Each row below is one of 11 crystals of four elements, with its density and Debye temperature as calculated by the unnamed code using PBE.

```
crystal,density (g/cm³),elastic Debye temperature (K)
Mg4Si3SnN8 (R3m),3.6,636.35
KSn2BiO6 (Fm-3m),7.0,466.33
Al6As3P2N (P31m),3.2,463.67
LaLuRh6B4 (P6/mmm),10.0,452.37
HfAlWC (R3m),11.1,340.67
V2MnCdO7 (C2),4.2,307.46
K2MgSnF6 (C2/m),3.4,298.13
LaGaBi2O6 (R3),7.8,280.50
SnPb3Se2S2 (Pmmm),7.1,218.92
K4GeCS6 (P-62m),2.0,199.10
GaAgAsCl (I2_12_12_1),4.5,188.58
```

Knowing the Debye temperature of a crystal here tells you little about its density. At the upper end of the Debye temperature range is Mg4Si3SnN8, with 636.35 K. At the lower end is GaAgAsCl, with 188.58 K. KSn2BiO6 and Al6As3P2N have nearly the same Debye temperature (466.33 K and 463.67 K), but their densities clearly differ: 7.0 g/cm³ against 3.2 g/cm³.